## Table of formation energy and effective hole mass for crystals that contain gallium

Below are 13 crystals that contain gallium with their formation energy and effective hole mass. The values come from calculations with r2SCAN, run in VASP 6.6.1.

```json
[
  {"crystal": "Al3Ga2Sb5", "structure": "R3m", "formation energy (eV/atom)": -0.244, "hole mass (mₑ)": 0.13},
  {"crystal": "AlGaIn2Sb2As2", "structure": "P-4m2", "formation energy (eV/atom)": -0.313, "hole mass (mₑ)": 0.08},
  {"crystal": "GaIn3Te4", "structure": "I422", "formation energy (eV/atom)": -0.318, "hole mass (mₑ)": 0.35},
  {"crystal": "GaInHgTe4", "structure": "I-4", "formation energy (eV/atom)": -0.383, "hole mass (mₑ)": 0.21},
  {"crystal": "AlGa3SbAs3", "structure": "R3m", "formation energy (eV/atom)": -0.402, "hole mass (mₑ)": 0.12},
  {"crystal": "GaInAs2", "structure": "Amm2", "formation energy (eV/atom)": -0.406, "hole mass (mₑ)": 0.06},
  {"crystal": "Ga4InAs5", "structure": "I-4m2", "formation energy (eV/atom)": -0.430, "hole mass (mₑ)": 0.10},
  {"crystal": "Al2GaIn3As6", "structure": "Pm", "formation energy (eV/atom)": -0.456, "hole mass (mₑ)": 0.14},
  {"crystal": "Ga5As4P", "structure": "R3m", "formation energy (eV/atom)": -0.465, "hole mass (mₑ)": 0.15},
  {"crystal": "GaAuS2", "structure": "R-3m", "formation energy (eV/atom)": -0.504, "hole mass (mₑ)": 0.55},
  {"crystal": "Sc2GaIn2N5", "structure": "R3m", "formation energy (eV/atom)": -0.862, "hole mass (mₑ)": 0.47},
  {"crystal": "YSc4GaN6", "structure": "Cmmm", "formation energy (eV/atom)": -1.750, "hole mass (mₑ)": 0.36},
  {"crystal": "GaSiO3", "structure": "P-31m", "formation energy (eV/atom)": -2.490, "hole mass (mₑ)": 0.60}
]
```

- A higher formation energy goes with a smaller effective hole mass in most cases here.
- Al3Ga2Sb5 and GaInAs2 go against this. The formation energy of Al3Ga2Sb5 is higher, -0.244 eV/atom against -0.406 eV/atom. Yet its effective hole mass is larger, 0.13 mₑ against 0.06 mₑ.
- GaIn3Te4 and Ga4InAs5 likewise do not follow the tendency. With -0.318 eV/atom, the formation energy of GaIn3Te4 is higher than the -0.430 eV/atom of Ga4InAs5. Its effective hole mass of 0.35 mₑ is nonetheless larger than 0.10 mₑ.

Whether every crystal here can be made is not shown by such calculations. Some exist only on paper.